## Results for crystals that contain thallium, densities of states near the Fermi level

Below are the densities of states near the Fermi level for 9 crystals that contain thallium, calculated with PBE as implemented in VASP. The geometries used here come from an earlier relaxation with PBEsol. Unlike the other columns, the mean atomic mass is simply worked out from the formula.

```json
[
  {"crystal": "Cr2Tl (I4/mmm)", "mean atomic mass (u)": 103, "DOS within 0.2 eV of the Fermi level (states/eV per atom)": 0.917},
  {"crystal": "Tl2Cu2Br3Cl3 (Cm)", "mean atomic mass (u)": 88, "DOS within 0.2 eV of the Fermi level (states/eV per atom)": 0.643},
  {"crystal": "TlCuF4 (R-3m)", "mean atomic mass (u)": 57, "DOS within 0.2 eV of the Fermi level (states/eV per atom)": 0.606},
  {"crystal": "GaTlBi2 (P4/mmm)", "mean atomic mass (u)": 173, "DOS within 0.2 eV of the Fermi level (states/eV per atom)": 0.601},
  {"crystal": "TlFeNiS2 (I-4m2)", "mean atomic mass (u)": 77, "DOS within 0.2 eV of the Fermi level (states/eV per atom)": 0.577},
  {"crystal": "GaTlSb2 (P4/mmm)", "mean atomic mass (u)": 129, "DOS within 0.2 eV of the Fermi level (states/eV per atom)": 0.489},
  {"crystal": "TlGe2SbN4 (I-4)", "mean atomic mass (u)": 66, "DOS within 0.2 eV of the Fermi level (states/eV per atom)": 0.465},
  {"crystal": "Y2TlAs3 (P-6m2)", "mean atomic mass (u)": 101, "DOS within 0.2 eV of the Fermi level (states/eV per atom)": 0.323},
  {"crystal": "Ga2InTl3C3 (P-62m)", "mean atomic mass (u)": 100, "DOS within 0.2 eV of the Fermi level (states/eV per atom)": 0.289}
]
```

The density of states near the Fermi level is highest for Cr2Tl, at 0.917 states/eV per atom, and lowest for Ga2InTl3C3, at 0.289 states/eV per atom. The density of states near the Fermi level does not follow the mean atomic mass in any clear way in this set. Cr2Tl and Y2TlAs3 are close in mean atomic mass (103 u compared with 101 u) while their density of states near the Fermi level values, 0.917 states/eV per atom and 0.323 states/eV per atom, are well apart.